This section reports calculated values of the effective electron mass, band gap and mean nearest-neighbour distance for 12 crystals of four elements. All calculations were carried out in CP2K 2026.2 at the PBE+D4 level.

\begin{tabular}{lrrrr}
\hline
crystal & structure & electron mass (mₑ) & band gap (eV) & mean nearest-neighbour distance (Å) \\
\hline
CuPH2O2 & C2/m & 0.971 & 1.02 & 1.5741 \\
K4LiAlF8 & C2/m & 0.612 & 5.82 & 2.1117 \\
K4LiGaF8 & C2/m & 0.783 & 4.67 & 2.1630 \\
K4LiInF8 & C2/m & 0.911 & 3.91 & 2.2466 \\
Al3Ga2InP6 & Cm & 0.252 & 1.47 & 2.3692 \\
Zn3HgSe2S2 & P3m1 & 0.087 & 0.73 & 2.4176 \\
Al4SbAs2P & Pmm2 & 0.268 & 0.71 & 2.4386 \\
Zn8Te4Se3S & I-4m2 & 0.098 & 0.90 & 2.4854 \\
AlGa2InAs4 & P-4m2 & 0.030 & 0.37 & 2.4871 \\
SrZnAsF & P4/nmm & 0.221 & 0.72 & 2.5353 \\
ZnCd3Te2Se2 & Pm & 0.060 & 0.39 & 2.6123 \\
K2NaGaP2 & Ibam & 0.173 & 1.39 & 2.7908 \\
\hline
\end{tabular}

The band gap ranges from 0.37 eV for AlGa2InAs4 to 5.82 eV for K4LiAlF8. The data suggest that band gap and effective electron mass are linked, in the sense that a larger effective electron mass is mostly found together with a larger band gap. Against this tendency, K4LiAlF8 has a larger band gap than CuPH2O2 (5.82 eV and 1.02 eV) but a smaller effective electron mass (0.612 mₑ and 0.971 mₑ).